Calculated maximum shift of a host atom, defect formation energy and outward shift of the neighbours for point defects in crystals that contain germanium

Using UPET and PET-OMat-S, we determined the maximum shift of a host atom, defect formation energy and outward shift of the neighbours of 9 point defects in crystals that contain germanium. The table summarizes these results.

| crystal | crystal structure | defect | max. shift of a host atom (Å) | defect formation energy (eV) | mean outward shift of neighbours (Å) |
|---|---|---|---|---|---|
| Si8GeC3 | Cm | Si vacancy (site 4 of 8), cell of 35 atoms | 1.922 | 0.1 | 0.05 |
| GeAs | I4mm | As vacancy, cell of 31 atoms | 0.572 | 0.9 | −0.09 |
| Si2GeSn3N8 | Pm | Si vacancy (site 1 of 2), cell of 27 atoms | 0.567 | 9.8 | 0.31 |
| Si2GeSn | P3m1 | Si vacancy (next to 1 Ge and 3 Sn), cell of 35 atoms | 0.353 | 1.3 | −0.30 |
| Si2GeN4 | Cc | N vacancy (site 4 of 4), cell of 27 atoms | 0.217 | 3.6 | −0.04 |
| Si2GeO6 | C2 | Ge vacancy, cell of 35 atoms | 0.208 | 12.4 | 0.01 |
| SiGe2Sn3N8 | Pm | Sn-on-Ge antisite (site 1 of 2), cell of 28 atoms | 0.178 | 0.6 | 0.14 |
| Ti2Ag2SiGe | Pmn2_1 | Si-on-Ag antisite (next to 2 Ag, 3 Ge, 1 Si and 6 Ti), cell of 24 atoms | 0.166 | 0.3 | −0.05 |
| Ge2SiN4 | I-42d | Ge-on-Si antisite, cell of 28 atoms | 0.095 | 2.5 | 0.09 |

- Among these crystals, the outward shift of the neighbours was largest for the Si vacancy in Si2GeSn3N8, with 0.31 Å, and smallest for the Si vacancy in Si2GeSn, with −0.30 Å.
- We found no systematic connection between the outward shift of the neighbours and the defect formation energy here.
- The 4 crystals that contain nitrogen had a mean outward shift of the neighbours of 0.12 Å, compared with −0.08 Å for the others.

All defects were neutral. Defect energies were calculated with the pure elements as the source and sink of exchanged atoms.